### Results on substitution energy and change in volume per atom for magnesium-doped crystals that contain tellurium

Listed below are the substitution energy and change in volume per atom of 8 magnesium-doped crystals that contain tellurium. All values are calculated, with PET-OMat-S as the method and UPET 0.3.1 as the program.

```json
[
  {"crystal": "GaCuTe2", "crystal structure": "R3m", "defect": "Mg-doped, cell of 28 atoms", "substitution energy (eV)": -0.96, "change in volume (%)": 2.75},
  {"crystal": "CdCu2SnTe4", "crystal structure": "I-42m", "defect": "Mg-doped, cell of 32 atoms", "substitution energy (eV)": -1.09, "change in volume (%)": 2.31},
  {"crystal": "NbAu3Te4", "crystal structure": "P-43m", "defect": "Mg-doped, cell of 32 atoms", "substitution energy (eV)": -0.76, "change in volume (%)": 0.86},
  {"crystal": "Ga2Ag2TeSe3", "crystal structure": "Fmm2", "defect": "Mg-doped, cell of 32 atoms", "substitution energy (eV)": -0.92, "change in volume (%)": 0.36},
  {"crystal": "NaSc2AgTe2Se2", "crystal structure": "P4/mmm", "defect": "Mg-doped, cell of 32 atoms", "substitution energy (eV)": -1.69, "change in volume (%)": 0.21},
  {"crystal": "GeTe", "crystal structure": "R3m", "defect": "Mg-doped, cell of 32 atoms", "substitution energy (eV)": -1.26, "change in volume (%)": -0.37},
  {"crystal": "PbTe", "crystal structure": "rock salt", "defect": "Mg-doped, cell of 32 atoms", "substitution energy (eV)": -0.64, "change in volume (%)": -1.72},
  {"crystal": "CdHg2Te3", "crystal structure": "C2", "defect": "Mg-doped, cell of 24 atoms", "substitution energy (eV)": -1.18, "change in volume (%)": -2.19}
]
```

Within this set of crystals, the substitution energy gives no reliable indication of the change in volume per atom. Among all entries, the substitution energy is highest for Mg-doped PbTe, with −0.64 eV, and lowest for Mg-doped NaSc2AgTe2Se2, with −1.69 eV. The energies listed are for neutral defects, the atoms being exchanged with the pure elements.